**Work function, density of states near the Fermi level and mean nearest-neighbour distance for a set of films with (10-10) faces**

Each row gives the calculated work function, density of states near the Fermi level and mean nearest-neighbour distance of one of 6 films with (10-10) faces (PBE, Quantum ESPRESSO 7.5).

<table>
<tr><th>crystal</th><th>crystal structure</th><th>film</th><th>work function (eV)</th><th>DOS within 0.2 eV of the Fermi level (states/eV per atom)</th><th>mean nearest-neighbour distance (Å)</th></tr>
<tr><td>TiAl(10-10)</td><td>P-3m1</td><td>7.7 Å</td><td>3.96</td><td>1.1</td><td>2.75</td></tr>
<tr><td>Ti3Al(10-10)</td><td>–</td><td>11 Å, Al at the surface</td><td>4.40</td><td>1.1</td><td>2.64</td></tr>
<tr><td>MoN(10-10)</td><td>P6_3/mmc</td><td>7.4 Å</td><td>4.73</td><td>0.6</td><td>2.12</td></tr>
<tr><td>Hf2S(10-10)</td><td>P6_3/mmc</td><td>5.9 Å</td><td>3.96</td><td>1.2</td><td>2.54</td></tr>
<tr><td>MnZnTe2(10-10)</td><td>P-3m1</td><td>10.7 Å</td><td>4.81</td><td>0.4</td><td>2.84</td></tr>
<tr><td>ZrRe2(10-10)</td><td>P6_3/mmc</td><td>4.6 Å</td><td>3.92</td><td>1.7</td><td>2.65</td></tr>
</table>

MnZnTe2(10-10) has the largest work function in the table, 4.81 eV, and ZrRe2(10-10) the smallest, 3.92 eV. Broadly, density of states near the Fermi level and work function run opposite, so a higher density of states near the Fermi level usually means a smaller work function.